The table lists the Poisson's ratio, transverse speed of sound and minimum optical phonon frequency of 12 crystals of space group P2/m, calculated with PET-OMAD-S in UPET.

```
crystal,Poisson's ratio,transverse speed of sound (km/s),min. optical phonon at Γ (cm⁻¹)
GePb3,0.403,0.9,17.71
TiTa2W3,0.384,1.8,79.28
Ge3TeSe2,0.283,2.3,-96.04
NbW3,0.332,2.4,138.44
TaW6Mo,0.329,2.4,79.02
Al2CuPt,0.316,2.5,96.67
Al3Cu2Ag,0.323,2.7,92.40
Al6Cu2Rh,0.286,3.4,81.92
Si5Sn,0.270,3.6,51.20
TaW3Si8,0.196,4.0,134.44
YScN2,0.194,5.1,121.89
YSc2AlN4,0.228,5.2,-107.00
```

The calculated minimum optical phonon frequency was highest for NbW3 (138.44 cm⁻¹) and lowest for YSc2AlN4 (−107.00 cm⁻¹). The transverse speed of sound showed no clear dependence on minimum optical phonon frequency across the table. The mean minimum optical phonon frequency was 107.80 cm⁻¹ for the 4 crystals that contain tungsten, and 32.34 cm⁻¹ for the rest. Negative entries among the phonon frequencies in the table represented imaginary frequencies. They were interpreted to mean that the crystal was not stable in the structure used for the calculation.